Crystals that contain niobium: calculated density, volume per atom and Fermi velocity

For 6 crystals that contain niobium we calculated the density, volume per atom and Fermi velocity with r2SCAN, using VASP. The results are collected in the table below.

```
crystal   structure  density (g/cm³)  volume per atom (Å³)  mean Fermi velocity (×10⁵ m/s)
NbAlCuRu       Pmmm             8.15                 14.48                             5.6
NbVSi2         R-3m             5.32                 15.59                             4.1
TiNbCN        P-6m2             5.66                 12.23                             5.3
TaNbRe2        C2/m            16.62                 16.15                             6.6
Nb3Mo         Fm-3m             9.02                 17.25                             5.9
NbW           Fd-3m            13.70                 16.77                             7.2
```

The table shows a positive tendency between Fermi velocity and density. A higher Fermi velocity mostly comes with a higher density. When NbW and TaNbRe2 are compared, the tendency is reversed: NbW has the higher Fermi velocity, 7.2 ×10⁵ m/s against 6.6 ×10⁵ m/s, yet its density is lower, 13.70 g/cm³ against 16.62 g/cm³. Of the crystals listed, TaNbRe2 has the highest density (16.62 g/cm³) and NbVSi2 has the lowest density (5.32 g/cm³).